Films that contain tellurium, calculated surface energy and mean nearest-neighbour distance

Values of surface energy and mean nearest-neighbour distance for 11 films that contain tellurium follow. They were calculated with PET-OMat-S in UPET.

```
crystal	crystal structure	film	surface energy (J/m²)	mean nearest-neighbour distance (Å)
MnCdTe2(100)	Pmn2_1	4.6 Å	0.213	2.716
IrSbTe(100)	Pca2_1	6.4 Å	0.880	2.609
ZrWTe8(100)	P422	6.5 Å	0.074	2.855
Pb3TeSe2(001)	Immm	13.2 Å	0.275	2.966
Mg4Te3Se(010)	Cm	9.0 Å	0.279	2.668
MnTe2(001)	Pa-3	6.3 Å	0.345	2.660
Mg2CdHgTe4(010)	Cm	9.3 Å	0.221	2.789
Mg4TeS3(11-20)	P3m1	4.2 Å	0.322	2.460
MgCdTe2(11-20)	P3m1	9.2 Å	0.215	2.784
PdTe2(001)	Pa-3	6.7 Å	0.201	2.709
TiTe2(001)	Fd-3m	10.8 Å	0.292	2.706
```

The largest mean nearest-neighbour distance belongs to Pb3TeSe2(001), at 2.966 Å. The smallest mean nearest-neighbour distance belongs to Mg4TeS3(11-20), at 2.460 Å. A larger mean nearest-neighbour distance tends to go with a lower surface energy, with some exceptions. Pb3TeSe2(001) is an exception: its mean nearest-neighbour distance is larger than that of PdTe2(001) (2.966 Å against 2.709 Å), yet its surface energy is higher (0.275 J/m² against 0.201 J/m²).